## Overview of lattice parameter c, lattice parameter b, Young's modulus and density in crystals of space group Pmm2 that contain sulfur

For 7 crystals of space group Pmm2 that contain sulfur, we calculated the lattice parameter c, lattice parameter b, Young's modulus and density with GFN1-xTB in tblite, and the results are collected below. Some of these crystals exist only on paper, and calculations like these do not show which of them can be made.

\begin{tabular}{lrrrr}
\hline
crystal & c (Å) & b (Å) & Young's modulus (GPa) & density (g/cm³) \\
\hline
TaW3S8 & 5.53 & 11.4641 & 84 & 8.125 \\
TaW2MoS8 & 5.56 & 11.4422 & 79 & 7.345 \\
VW3S8 & 5.48 & 11.3503 & 74 & 7.195 \\
NbW2MoS8 & 5.57 & 11.3796 & 70 & 6.622 \\
TiW2MoS8 & 5.59 & 11.3811 & 68 & 6.207 \\
VW2MoS8 & 5.51 & 11.3211 & 67 & 6.395 \\
ZrTaW2S8 & 5.73 & 11.3135 & 63 & 6.958 \\
\hline
\end{tabular}

A higher Young's modulus tends to go with a larger lattice parameter b, although not in every case. This does not hold for VW3S8 and TiW2MoS8. The Young's modulus of VW3S8 is higher (74 GPa against 68 GPa), but its lattice parameter b of 11.3503 Å is smaller than the 11.3811 Å of TiW2MoS8. The series VW2MoS8 67 GPa, NbW2MoS8 70 GPa, TaW2MoS8 79 GPa changes a single element down a group, and the Young's modulus rises with each step. In this set, ZrTaW2S8 has the lowest Young's modulus, at 63 GPa, and TaW3S8 the highest Young's modulus, at 84 GPa.